Crystals that contain germanium: Debye temperature, mean nearest-neighbour distance and longitudinal speed of sound

6 crystals that contain germanium, each with its Debye temperature, mean nearest-neighbour distance and longitudinal speed of sound. The numbers come from my r2SCAN calculations in VASP 6.6.1.

```
crystal         structure  elastic Debye temperature (K)  mean nearest-neighbour distance (Å)  longitudinal speed of sound (km/s)
CsGeI2Cl           P4/mmm                            176                                 3.05                               3.102
Mg2Ge2SbAs2P           C2                            296                                 2.45                               4.854
SiGe          zinc blende                            476                                 2.40                               6.601
Si7Ge                Amm2                            600                                 2.36                               8.221
Si13Ge                 R3                            625                                 2.36                               8.555
HfSiGeSnO8           Pmmm                            626                                 1.92                               7.617
```

Of all entries, CsGeI2Cl has the largest mean nearest-neighbour distance (3.05 Å) and HfSiGeSnO8 the smallest (1.92 Å). Crystals with a larger mean nearest-neighbour distance mostly have a lower Debye temperature.